Here are 8 crystals of space group P-3m1 together with their degree of spin polarisation near the Fermi level and Fermi velocity. These values are calculated, not measured: the method is PBEsol, and the program is FLEUR MaX-R8.1. Before these calculations, the crystal structures had been relaxed with PBE. The mean atomic mass listed here follows from the formula and does not depend on the calculations.

```
crystal,degree of spin polarisation (%),mean Fermi velocity (×10⁵ m/s),mean atomic mass (u)
VMoTe2,82,2.8,101
VMnSb2,37,2.3,87
TiCrO2,30,1.8,33
TiCrSe2,4,2.7,64
NbMnBi2,14,2.8,141
HfCrN2,32,3.8,65
TiCrS2,10,2.9,41
TiCrTe2,1,2.5,89
```

If we sort the crystals by mean atomic mass, the degree of spin polarisation near the Fermi level values come out in no recognisable order. Going down the group in the series TiCrO2 30 %, TiCrS2 10 %, TiCrSe2 4 %, TiCrTe2 1 %, the degree of spin polarisation near the Fermi level drops steadily from one crystal to the next.